The table below lists the transverse speed of sound, formation energy and shear modulus of 13 crystals that contain germanium, all calculated with PET-OMat-S in UPET.

```
crystal                transverse speed of sound (km/s)  formation energy (eV/atom)  shear modulus (GPa)
Si4GeSn3 (P-43m)                                   2.97                        0.14                   38
TiTaSiGe (Pm)                                      2.94                       −0.46                   75
NiMoSiGe (Pmm2)                                    2.56                       −0.15                   51
Zr3Ge3N8 (R3)                                      3.11                       −0.66                   52
HfPtGe (half-Heusler)                              2.13                       −0.97                   57
Ge3Pb (P-6m2)                                      1.85                        0.17                   21
Mn3Fe3Ge2 (Pmmm)                                   3.20                       −0.10                   88
Si2GeC2 (Cm)                                       5.43                        0.11                  120
Mn3Ge (Pm-3n)                                      3.20                       −0.09                   86
Mn3Ru3Ge2 (Amm2)                                   2.46                       −0.04                   57
MgZnSiGeN4 (P1)                                    4.69                       −0.73                  100
Zr2Ti2Si5Ge3 (C2)                                  3.93                       −0.48                   84
Si6Ge3C (Cm)                                       4.22                        0.19                   61
```

Of the crystals listed, Si2GeC2 has the highest shear modulus, 120 GPa, and Ge3Pb the lowest, 21 GPa. Crystals with a higher shear modulus tend to have a higher transverse speed of sound as well, although the trend is not without exceptions. The trend does not hold for HfPtGe and Si4GeSn3. With 57 GPa, HfPtGe has the higher shear modulus (against 38 GPa for Si4GeSn3), but its transverse speed of sound is lower: 2.13 km/s against 2.97 km/s. A further exception is found for Mn3Fe3Ge2 and Si6Ge3C. The shear modulus of Mn3Fe3Ge2 is higher (88 GPa against 61 GPa), yet its transverse speed of sound is lower (3.20 km/s against 4.22 km/s).